Sheets that contain sulfur, calculated band gap, electron affinity and ionisation energy

The band gap, electron affinity and ionisation energy given here for 17 sheets that contain sulfur were calculated, with SCAN as the method and VASP as the code. All structures were first relaxed with r2SCAN and then used as they were.

```json
[
  {"crystal": "Hf2SeS3", "band gap (eV)": 1.33, "electron affinity (eV)": 5.030, "ionisation energy (eV)": 6.4},
  {"crystal": "HfSn3Se2S6", "band gap (eV)": 0.79, "electron affinity (eV)": 5.793, "ionisation energy (eV)": 6.6},
  {"crystal": "Pt3Te4S2", "band gap (eV)": 0.52, "electron affinity (eV)": 4.262, "ionisation energy (eV)": 4.8},
  {"crystal": "Zr2HfTiS8", "band gap (eV)": 1.14, "electron affinity (eV)": 5.504, "ionisation energy (eV)": 6.6},
  {"crystal": "ZrHf2TiS8", "band gap (eV)": 1.14, "electron affinity (eV)": 5.484, "ionisation energy (eV)": 6.6},
  {"crystal": "Pt3Se4S2", "band gap (eV)": 1.67, "electron affinity (eV)": 4.323, "ionisation energy (eV)": 6.0},
  {"crystal": "Sb2S2O", "band gap (eV)": 2.19, "electron affinity (eV)": 3.397, "ionisation energy (eV)": 5.6},
  {"crystal": "Zr3TiS8", "band gap (eV)": 1.13, "electron affinity (eV)": 5.537, "ionisation energy (eV)": 6.7},
  {"crystal": "Hf2TeSeS2", "band gap (eV)": 0.29, "electron affinity (eV)": 5.175, "ionisation energy (eV)": 5.5},
  {"crystal": "HfSeS", "band gap (eV)": 1.01, "electron affinity (eV)": 5.117, "ionisation energy (eV)": 6.1},
  {"crystal": "Hf3SnSe2S6", "band gap (eV)": 0.43, "electron affinity (eV)": 6.061, "ionisation energy (eV)": 6.5},
  {"crystal": "Al3Se2S", "band gap (eV)": 2.29, "electron affinity (eV)": 3.838, "ionisation energy (eV)": 6.1},
  {"crystal": "Hf3TiS8", "band gap (eV)": 1.11, "electron affinity (eV)": 5.484, "ionisation energy (eV)": 6.6},
  {"crystal": "Pt3Te2Se2S2", "band gap (eV)": 0.93, "electron affinity (eV)": 4.342, "ionisation energy (eV)": 5.3},
  {"crystal": "Bi2S2O", "band gap (eV)": 2.15, "electron affinity (eV)": 3.380, "ionisation energy (eV)": 5.5},
  {"crystal": "Sn2SeS3", "band gap (eV)": 1.37, "electron affinity (eV)": 5.209, "ionisation energy (eV)": 6.6},
  {"crystal": "Al6Se5S", "band gap (eV)": 2.28, "electron affinity (eV)": 3.801, "ionisation energy (eV)": 6.1}
]
```

The largest electron affinity belongs to Hf3SnSe2S6, at 6.061 eV. The smallest belongs to Bi2S2O, at 3.380 eV. The ionisation energy and the electron affinity broadly follow each other in this table: where one is higher, the other is mostly larger. An example that does not fit is Al3Se2S, whose ionisation energy (6.1 eV) is higher than that of Hf2TeSeS2 (5.5 eV), although its electron affinity (3.838 eV) is smaller than that of Hf2TeSeS2 (5.175 eV). The tendency also fails for Al6Se5S and Pt3Te2Se2S2. Although the ionisation energy of Al6Se5S (6.1 eV) is higher than that of Pt3Te2Se2S2 (5.3 eV), the electron affinity of Al6Se5S (3.801 eV) is smaller than that of Pt3Te2Se2S2 (4.342 eV).